# On the substitution energy, distance to the site's neighbours and change in volume per atom of palladium-doped crystals

For 6 palladium-doped crystals, the substitution energy, distance to the site's neighbours and change in volume per atom were calculated with r2SCAN+D3(BJ)-ATM in the unnamed code, and the results are collected in the following table.

| crystal | crystal structure | defect | substitution energy (eV) | mean distance to neighbours (Å) | change in volume (%) |
|---|---|---|---|---|---|
| AuSn | NiAs type | Pd-doped, cell of 32 atoms | -0.8 | 2.78 | -0.798 |
| MgCu2GeTe4 | I-42m | Pd-doped, cell of 32 atoms | 0.3 | 2.62 | 0.525 |
| RuO2 | P4_2/mnm | Pd-doped, cell of 24 atoms | 1.8 | 2.03 | 0.577 |
| ZnS | zinc blende | Pd-doped, cell of 32 atoms | 3.0 | 2.39 | 0.445 |
| SrTiO3 | I4/mcm | Pd-doped, cell of 40 atoms | 9.1 | 1.98 | 0.070 |
| TiO2 | I4_1/amd | Pd-doped, cell of 30 atoms | 9.7 | 1.98 | 0.512 |

As a rule, though not without exceptions, the crystals with the higher substitution energies are those with the smaller distances to the site's neighbours. An exception is provided by Pd-doped ZnS and Pd-doped RuO2. The substitution energy is higher for Pd-doped ZnS, at 3.0 eV compared with 1.8 eV, yet the distance to the site's neighbours of Pd-doped ZnS is larger, at 2.39 Å compared with 2.03 Å. Energies are given for neutral defects. The pure elements serve as the reservoirs with which atoms are exchanged.